Results for crystals of space group P4/mmm: net spin moment per atom and elastic constant C11

Each of the 8 crystals of space group P4/mmm below is given with its net spin moment per atom and elastic constant C11. These were calculated with PBEsol in the unnamed plane-wave code.

```
crystal    net moment per atom (μB)  C11 (GPa)
Mn4Co3Pt                        2.1      316.6
Mn4FeCo3                        1.9      316.6
CoPt                            1.1      485.8
FePdPt2                         1.1      319.6
NiPd                            0.6      322.2
HfCrCN                          0.5      510.5
Ba2MnCrO6                       0.5      277.4
Ba2NbFeO6                       0.4      309.5
```

The elastic constant C11 ranges from 277.4 GPa for Ba2MnCrO6 to 510.5 GPa for HfCrCN. Sorting these crystals by elastic constant C11 gives no clear order in net spin moment per atom. The mean elastic constant C11 is 303.5 GPa for the 3 crystals that contain manganese and 389.5 GPa for the rest.